Listed below are 17 crystals that contain indium together with their band gaps, as calculated with revTPSS in VASP 6.6.1. Before these calculations, all structures were relaxed with PBEsol. It should be kept in mind that the mean atomic mass follows from the formula alone and is not a computed result.

| crystal | mean atomic mass (u) | band gap (eV) |
|---|---|---|
| InBAsN (Pmm2) | 54 | 0.00 |
| In4AsP3 (I-42m) | 78 | 0.53 |
| AlGaIn2N4 (Pm) | 48 | 0.82 |
| InP (wurtzite) | 73 | 0.87 |
| GaInSbAs (Pm) | 95 | 0.00 |
| Y2Sc2InN5 (Immm) | 45 | 0.54 |
| ScInO3 (R3c) | 42 | 2.93 |
| LuInAu2 (Heusler) | 171 | 0.00 |
| GaInAsN (P3m1) | 68 | 0.00 |
| CeIn3Hg2Rh (P-4m2) | 141 | 0.00 |
| NaInS2 (R-3m) | 50 | 2.05 |
| YAl2InN4 (Pmmm) | 39 | 0.98 |
| AlGaIn2As4 (Pm) | 78 | 0.45 |
| AlGaIn2P4 (Pm) | 56 | 1.31 |
| Sc3InN4 (C2/m) | 38 | 0.70 |
| AlIn3 (I4/mmm) | 93 | 0.00 |
| GaInSe3 (C2/m) | 84 | 0.00 |

Along AlGaIn2N4 0.82 eV, AlGaIn2P4 1.31 eV, AlGaIn2As4 0.45 eV, in which one element descends its group of the periodic table, the band gap moves up and down rather than in one direction. Crystals with a higher mean atomic mass mostly show a smaller band gap, even if a few do not follow this pattern.

A counterexample is provided by NaInS2 and Sc3InN4. With a mean atomic mass of 50 u, NaInS2 lies above Sc3InN4 at 38 u, but its band gap, at 2.05 eV, is larger than the 0.70 eV found for Sc3InN4. Likewise, In4AsP3 and InBAsN do not follow the general pattern: the mean atomic mass is higher for In4AsP3 (78 u) than for InBAsN (54 u), while the band gap is larger for In4AsP3 (0.53 eV) than for InBAsN (0.00 eV). Averaged over the 3 crystals that contain scandium, the band gap is 1.39 eV, compared with 0.50 eV for the remaining ones.